Results for crystals that contain barium: density and longitudinal speed of sound

For 11 crystals that contain barium, I calculated the density and longitudinal speed of sound with PET-OMat-S in UPET, and the results are in the table below. As for the mean atomic mass, that is taken from the formula rather than calculated.

| crystal | structure | mean atomic mass (u) | density (g/cm³) | longitudinal speed of sound (km/s) |
|---|---|---|---|---|
| Ba2PI | R-3m | 108 | 4.3 | 3.1 |
| Ba2CuMoSe6 | I4/m | 91 | 5.7 | 3.4 |
| Ba4MgZnAs4 | I222 | 94 | 4.9 | 3.5 |
| BaZrInSi2 | Cmmm | 80 | 5.4 | 3.7 |
| BaZrPCl | R3m | 74 | 4.7 | 3.8 |
| BaCaH4 | Pmn2_1 | 30 | 3.3 | 4.2 |
| BaHfMn2O6 | R3 | 52 | 6.7 | 5.2 |
| Ba2MnWO6 | Fm-3m | 61 | 7.0 | 5.4 |
| BaCaMg4P4 | P2/m | 40 | 2.8 | 6.1 |
| BaHfAl2O6 | R3 | 47 | 6.7 | 6.1 |
| Ba2NbFeO6 | P4/mmm | 52 | 6.2 | 6.4 |

- Of all the crystals here, Ba2NbFeO6 has the highest longitudinal speed of sound (6.4 km/s) and Ba2PI the lowest (3.1 km/s).
- Broadly speaking, a crystal with a higher longitudinal speed of sound has a lower mean atomic mass, but the pattern is not strict.
- Compare Ba2NbFeO6 with BaCaH4. The longitudinal speed of sound of Ba2NbFeO6 is higher (6.4 km/s against 4.2 km/s), and still its mean atomic mass of 52 u is higher than that of BaCaH4, which is 30 u.
- Averaged over the 4 crystals that contain oxygen, the longitudinal speed of sound comes to 5.8 km/s. For the rest it is 4.0 km/s.